## Computed band gaps of selected crystals of space group C2

I calculated the band gaps for 9 crystals of space group C2 with mBJ, using VASP 6.6.1, and list the results below. All structures used here had first been relaxed with PBEsol. Note on the table: the mean atomic mass is taken from the formula and is not a calculated quantity.

| crystal | mean atomic mass (u) | band gap (eV) |
|---|---|---|
| ScAlSi2O7 | 21.83 | 6.096 |
| ScGaSi2O7 | 25.71 | 6.071 |
| ScInSi2O7 | 29.81 | 5.801 |
| ZrSnO4 | 45.66 | 4.596 |
| Ti2CO6 | 22.64 | 4.119 |
| Zn2Al3InSe8 | 68.45 | 2.688 |
| Al3In4As7 | 76.05 | 1.443 |
| Nb2ZnCdS7 | 53.46 | 1.115 |
| TeSe2 | 95.18 | 0.414 |

- Of all entries, ScAlSi2O7 shows the largest band gap (6.096 eV) and TeSe2 the smallest (0.414 eV).
- I see a general tendency for the band gap to decrease as the mean atomic mass increases.
- ScInSi2O7 goes against this. Its mean atomic mass is higher than that of Ti2CO6 (29.81 u against 22.64 u), yet its band gap is larger (5.801 eV against 4.119 eV).
- The 5 crystals that contain oxygen have a mean band gap of 5.337 eV, against 1.415 eV for the others.